**Results for point defects in crystals that contain vanadium: outward shift of the neighbours and maximum shift of a host atom**

The following 17 point defects in crystals that contain vanadium were calculated with SevenNet-l3i5 in SevenNet 0.13.0, and the table gives their outward shift of the neighbours and maximum shift of a host atom.

```
crystal    crystal structure                                               defect  mean outward shift of neighbours (Å)  max. shift of a host atom (Å)
HfTi2VO8                Cmm2            O vacancy (site 4 of 4), cell of 23 atoms                                 0.283                           0.40
V2Mn2O7                 C2/m            O vacancy (4-fold site), cell of 32 atoms                                 0.228                           0.55
Ta3VO10                  P-4           Ta vacancy (6-fold site), cell of 27 atoms                                 0.199                           0.83
Hf2TiVO8                P2/m  O vacancy (next to 2 Hf and 1 Ti), cell of 23 atoms                                 0.148                           0.22
Na3VH6O7                  R3                         Na vacancy, cell of 33 atoms                                 0.145                           0.42
V2AlO4              I4_1/amd                          V vacancy, cell of 27 atoms                                 0.141                           0.20
TiVCN                    R3m                          N vacancy, cell of 27 atoms                                 0.095                           0.12
Ta2VC3                 P-3m1   C vacancy (next to 3 Ta and 3 V), cell of 23 atoms                                 0.089                           0.13
VF2                 P4_2/mnm                          F vacancy, cell of 23 atoms                                 0.062                           0.09
VW2N3                    R32                          V vacancy, cell of 23 atoms                                 0.036                           0.10
VWN2                P6_3/mmc                          N vacancy, cell of 31 atoms                                 0.008                           0.08
V2Cr2O7                 C2/m                   V-on-Cr antisite, cell of 33 atoms                                 0.005                           0.06
VCo2MoSi2              P-4m2                   Co-on-V antisite, cell of 24 atoms                                 0.005                           0.07
VCoSi           half-Heusler                   Co-on-V antisite, cell of 24 atoms                                 0.004                           0.05
VAlFe2               Heusler                   V-on-Al antisite, cell of 32 atoms                                −0.017                           0.04
VS2                        –             S-on-V antisite, sheet, cell of 36 atoms                                −0.020                           0.19
VFeSb           half-Heusler                         Fe vacancy, cell of 23 atoms                                −0.024                           0.07
```

- Of the crystals listed, the Ta vacancy in Ta3VO10 has the largest maximum shift of a host atom, at 0.83 Å, and the V-on-Al antisite in VAlFe2 the smallest, at 0.04 Å.
- In general, the maximum shift of a host atom is larger where the outward shift of the neighbours is larger. The relation is a tendency, not a rule.
- The tendency does not hold for the N vacancy in VWN2 compared with the S-on-V antisite in VS2. With a larger outward shift of the neighbours (0.008 Å, against −0.020 Å for the S-on-V antisite in VS2), the N vacancy in VWN2 has a smaller maximum shift of a host atom, 0.08 Å against 0.19 Å.
- The mean maximum shift of a host atom is 0.38 Å over the 7 crystals that contain oxygen and 0.09 Å over all other entries.